### Calculated change in volume per atom, distance to the site's neighbours, gap between filled and empty levels and maximum atomic spin moment for point defects in crystals that contain strontium

Using r2SCAN in the unnamed code, we computed the change in volume per atom, distance to the site's neighbours, gap between filled and empty levels and maximum atomic spin moment of 12 point defects in crystals that contain strontium. The table summarizes these results.

```
crystal     crystal structure                      defect  change in volume (%)  mean distance to neighbours (Å)  gap between filled and empty levels (eV)  max. spin moment of an atom (μB)
Sr2NiTeO6                I4/m  La-doped, cell of 50 atoms                  0.85                            2.623                                      0.00                              1.58
Sr4TaAlO8                C2/m                     12.5% N                  1.50                            2.065                                      1.26                              0.63
SrSnO3                   Imma                     16.7% P                 15.31                            2.505                                      0.00                              0.54
SrZrO3                   Pnma                     8.33% P                  7.77                            2.550                                      0.67                              0.52
SrRuP2O8                 C2/m                     12.5% N                  0.92                            1.675                                      0.56                              0.49
SrTiO3                 I4/mcm  Ba-doped, cell of 40 atoms                  6.96                            2.345                                      0.17                              0.30
SrS3                     Aea2                      25% Lu                 -4.96                            2.994                                      0.28                              0.25
Sr3GeO5                 P-43m  Al-doped, cell of 36 atoms                 -0.76                            1.769                                      0.00                              0.24
SrN6                     Fddd   O-doped, cell of 42 atoms                 -0.34                            1.315                                      1.81                              0.20
Sr6AlGaN6                 P-6  Si-doped, cell of 28 atoms                  6.15                            2.333                                      0.00                              0.20
Sr4SnO6                  R-3c  Ga-doped, cell of 44 atoms                 -1.06                            2.047                                      0.03                              0.13
BaSr2Ti3O9              P-3m1  Sb-doped, cell of 45 atoms                  1.22                            1.970                                      0.00                              0.11
```

The gap between filled and empty levels and the distance to the site's neighbours show no clear relation in this table.